### Films that contain arsenic: ionisation energy and electron affinity

The following table contains the ionisation energy and electron affinity of 8 films that contain arsenic. All values are calculated, using LDA in SIESTA. The structures used here are those obtained from a relaxation with PBE.

```json
[
  {"crystal": "Ga3SbAs2(010)", "crystal structure": "Imm2", "film": "6.3 Å", "ionisation energy (eV)": 4.78, "electron affinity (eV)": 4.72},
  {"crystal": "AlGaInAs3(010)", "crystal structure": "Imm2", "film": "8.3 Å", "ionisation energy (eV)": 5.17, "electron affinity (eV)": 4.09},
  {"crystal": "Al3GaSb3As(11-20)", "crystal structure": "R3m", "film": "10.8 Å", "ionisation energy (eV)": 4.91, "electron affinity (eV)": 4.33},
  {"crystal": "SrFe2As2(101)", "crystal structure": "I4/mmm", "film": "3.8 Å", "ionisation energy (eV)": 4.55, "electron affinity (eV)": 4.50},
  {"crystal": "Ga2In3AsP4(11-20)", "crystal structure": "R3m", "film": "8.2 Å", "ionisation energy (eV)": 5.28, "electron affinity (eV)": 4.00},
  {"crystal": "AlIn2SbAs2(100)", "crystal structure": "Imm2", "film": "4.4 Å", "ionisation energy (eV)": 5.25, "electron affinity (eV)": 3.93},
  {"crystal": "AlIn2AsP2(11-20)", "crystal structure": "P3m1", "film": "8.3 Å", "ionisation energy (eV)": 5.36, "electron affinity (eV)": 4.02},
  {"crystal": "Ga3SbAsP(11-20)", "crystal structure": "P3m1", "film": "6.2 Å", "ionisation energy (eV)": 5.11, "electron affinity (eV)": 4.78}
]
```

On the whole, the electron affinity is smaller where the ionisation energy is higher, though the tendency is not strict. The tendency does not hold for AlIn2AsP2(11-20) and AlIn2SbAs2(100). Although the ionisation energy of AlIn2AsP2(11-20) is higher (5.36 eV, compared with 5.25 eV), its electron affinity of 4.02 eV is larger than the 3.93 eV of AlIn2SbAs2(100). Another exception concerns Ga3SbAsP(11-20) and SrFe2As2(101). Of the two, Ga3SbAsP(11-20) has the higher ionisation energy, 5.11 eV as opposed to 4.55 eV. Its electron affinity, however, is larger than that of SrFe2As2(101), at 4.78 eV against 4.50 eV. Ga3SbAsP(11-20) shows the largest electron affinity, 4.78 eV, whereas AlIn2SbAs2(100) shows the smallest, 3.93 eV.